## Crystals that contain carbon: elastic constant C44, shear modulus and elastic constant C11

Here are 11 crystals that contain carbon. The elastic constant C44, shear modulus and elastic constant C11 in each row come from PBEsol calculations run in the unnamed code.

| crystal | structure | C44 (GPa) | shear modulus (GPa) | C11 (GPa) |
|---|---|---|---|---|
| ZrAlSiC | P4/mmm | 1.2 | 26 | 228.5 |
| KIn2TlC2 | P-6m2 | 18.4 | 26 | 128.9 |
| HfNbC | R3m | 21.9 | 51 | 331.5 |
| Sn5C3 | P-43m | 40.4 | 35 | 127.2 |
| TaNbSi2C4 | P3m1 | 43.2 | 81 | 365.4 |
| Si11C | P3m1 | 56.5 | 59 | 171.1 |
| NbC | zinc blende | 73.8 | 68 | 297.6 |
| Nb3P2C | R32 | 134.7 | 97 | 294.9 |
| Ta3Al4C6 | R-3m | 147.1 | 148 | 438.2 |
| ZrV3C4 | Pm-3m | 172.9 | 195 | 598.4 |
| TiTaVC3 | I4mm | 186.2 | 218 | 593.3 |

Crystals with a higher elastic constant C44 mostly have a higher shear modulus too. Compare Sn5C3 and HfNbC. The elastic constant C44 of Sn5C3 is higher, 40.4 GPa against 21.9 GPa, but its shear modulus is lower: 35 GPa against 51 GPa.